**Poisson's ratio and band gap of crystals that contain selenium**

Each row gives Poisson's ratio and band gap for one of 18 crystals that contain selenium. The numbers were calculated with HSE06, using the unnamed code.

```
crystal             Poisson's ratio  band gap (eV)
AlGaSe5 (I-4)                  0.10          2.448
TeSeO6 (R-3)                   0.11          2.732
Mg6TeSe5 (C2/m)                0.22          2.171
Mg6Te5Se (C2/m)                0.23          1.177
Mg3Te2Se (Immm)                0.23          1.136
Zr2TeSe (Amm2)                 0.24          0.000
CdPb3Se4 (Pm-3m)               0.27          0.000
Ga4Cu2P2SeS3 (C2)              0.28          1.483
Ga2CuPSe2 (I-4m2)              0.28          1.281
CdPbSe2 (P4/mmm)               0.28          0.000
Al3CuP2Se2 (P-4m2)             0.29          1.927
Cd3PbSe4 (Pm-3m)               0.29          0.000
ZnSe (R3m)                     0.30          2.361
Ga2CuAgTe2Se2 (C2)             0.31          1.185
Ga2CuAgTeSe3 (P1)              0.31          1.274
Zn2SeO (P-4m2)                 0.34          1.456
Mg2GaAgSe4 (I-42m)             0.34          2.474
Ca2GaAgSe4 (I-42m)             0.42          2.297
```

The Poisson's ratio ranges from 0.10 for AlGaSe5 to 0.42 for Ca2GaAgSe4. In these crystals, Poisson's ratio and band gap do not appear to be related in any clear way.